This table holds calculated electron affinity, band gap and ionisation energy for 15 films with (010) faces that contain oxygen. The method was r2SCAN, run in VASP 6.6.1.

| crystal | crystal structure | film | electron affinity (eV) | band gap (eV) | ionisation energy (eV) |
|---|---|---|---|---|---|
| SiGeO4(010) | Pc | 14.2 Å | 4.8 | 3.545 | 8.31 |
| TiO2(010) | Pbca | 9.2 Å | 5.3 | 2.985 | 8.25 |
| Al2SiGeO7(010) | Cm | 11.8 Å | 3.8 | 3.626 | 7.38 |
| LaTaO4(010) | P2/c | 17.0 Å | 2.6 | 4.392 | 7.04 |
| LiHC2O2(010) | P-1 | 9.4 Å | 3.2 | 3.430 | 6.62 |
| NaNO2(010) | Imm2 | 13.5 Å | 4.3 | 2.266 | 6.59 |
| TaNbO5(010) | P2_1/m | 5.7 Å | 3.7 | 2.732 | 6.44 |
| ZrHfO4(010) | Pmmn | 3.5 Å | 2.3 | 4.174 | 6.42 |
| Zn2SnO4(010) | Pbam | 9.7 Å | 4.3 | 2.074 | 6.38 |
| Ba2TaBiO6(010) | C2/m | 12.2 Å | 2.4 | 2.885 | 5.28 |
| Li5AlO4(010) | Pmmn | 9.6 Å | 1.4 | 3.684 | 5.05 |
| Mg5ZnO6(010) | Cmmm | 12.7 Å | 1.5 | 3.008 | 4.47 |
| La3LuO6(010) | Cm | 3.8 Å | 1.1 | 3.214 | 4.33 |
| ZrO2(010) | P2_1/c | 5.2 Å | 1.3 | 2.652 | 3.97 |
| ScTaO4(010) | P-1 | 15.3 Å | 0.8 | 2.930 | 3.77 |

- Compare the electron affinity with the ionisation energy. In most cases the crystal whose electron affinity is larger also has the higher ionisation energy.
- Compare Zn2SnO4(010) and LaTaO4(010). Zn2SnO4(010) has the larger electron affinity, 4.3 eV against 2.6 eV. But its ionisation energy, 6.38 eV, is lower than the 7.04 eV of LaTaO4(010).
- The largest electron affinity belongs to TiO2(010), with 5.3 eV. The smallest electron affinity belongs to ScTaO4(010), with 0.8 eV.